Take 9 crystals with the half-Heusler structure. Their minimum optical phonon frequency, longitudinal speed of sound and lattice parameter a, as listed below, were obtained from SevenNet-l3i5 calculations in SevenNet 0.13.0.

```
crystal  min. optical phonon at Γ (cm⁻¹)  longitudinal speed of sound (km/s)  a (Å)
AlCoCu                               245                               5.243  5.542
AlCoNi                               214                               5.474  5.434
HfPtSi                               174                               4.060  6.099
VNiAs                                141                               4.641  5.643
VNiSi                                283                               7.726  5.474
AlGaAu                               120                               3.379  6.131
AlGaCo                               190                               4.996  5.669
TaCoSi                               212                               4.689  5.659
NaLiS                                219                               5.260  6.200
```

In the table, VNiSi has the highest longitudinal speed of sound. That value is 7.726 km/s. At the other end sits AlGaAu, with 3.379 km/s. Now compare the minimum optical phonon frequency with the longitudinal speed of sound. Crystals whose minimum optical phonon frequency is higher mostly have a higher longitudinal speed of sound too. This is a tendency, not a strict rule. AlCoCu and AlCoNi break the pattern. The minimum optical phonon frequency of AlCoCu is higher: 245 cm⁻¹ against 214 cm⁻¹. But its longitudinal speed of sound is lower: 5.243 km/s against 5.474 km/s.